### Table of crystals of space group P3m1 with their computed lattice parameter a, density and minimum direct gap

Let's start with the table. It holds the lattice parameter a, density and minimum direct gap of 10 crystals of space group P3m1, all computed with revPBE in VASP.

\begin{tabular}{lrrr}
\hline
crystal & a (Å) & density (g/cm³) & minimum direct gap (eV) \\
\hline
GePb2SeS2 & 4.182 & 6.5 & 0.668 \\
MgPb2SeS2 & 4.135 & 6.3 & 0.877 \\
InBN2 & 3.103 & 5.8 & 0.744 \\
Zn5HgS6 & 3.939 & 4.6 & 0.927 \\
Zn5PbS6 & 3.931 & 4.4 & 1.391 \\
Zn5CdS6 & 3.936 & 4.0 & 1.571 \\
SiGe & 3.976 & 3.7 & 0.196 \\
Si2Ge & 3.953 & 3.3 & 1.092 \\
Mg4Te2SeS & 4.415 & 3.2 & 1.793 \\
Si3Ge & 3.919 & 3.0 & 0.617 \\
\hline
\end{tabular}

The lattice parameter a is largest for Mg4Te2SeS (4.415 Å) and smallest for InBN2 (3.103 Å). In this table there is no clear connection between the lattice parameter a and the minimum direct gap.